The table below lists the density, band gap and volume per atom of 18 crystals with the zinc-blende structure, all calculated with revTPSS in VASP 6.6.1.

```
crystal  density (g/cm³)  band gap (eV)  volume per atom (Å³)
HgTe               7.650           0.00                35.618
SiC                3.221           1.19                10.337
InN                6.728           0.00                15.897
InP                4.667           0.66                25.937
CuSe               5.898           0.00                20.063
BeTe               5.040           2.01                22.506
CdTe               5.661           0.89                35.203
BeSe               4.239           2.71                17.233
GePb               7.183           0.00                32.346
CdS                4.659           1.20                25.749
GaN                6.040           1.53                11.510
CuI                5.879           1.37                26.896
CdSe               5.456           0.73                29.124
CuBr               5.228           0.56                22.784
ScN                3.328           2.40                14.709
AlP                2.337           1.59                20.586
GaP                4.118           1.56                20.300
BeS                2.354           3.18                14.485
```

There is a general tendency here: where the band gap is larger, the density is usually lower. One exception is BeTe against SiC: BeTe has the larger band gap (2.01 eV against 1.19 eV), yet its density is higher, at 5.040 g/cm³ compared with 3.221 g/cm³.

The same happens with GaN and InP: GaN has the larger band gap (1.53 eV vs 0.66 eV), while its density (6.040 g/cm³) is higher than that of InP (4.667 g/cm³). The density ranges from 2.337 g/cm³ for AlP up to 7.650 g/cm³ for HgTe.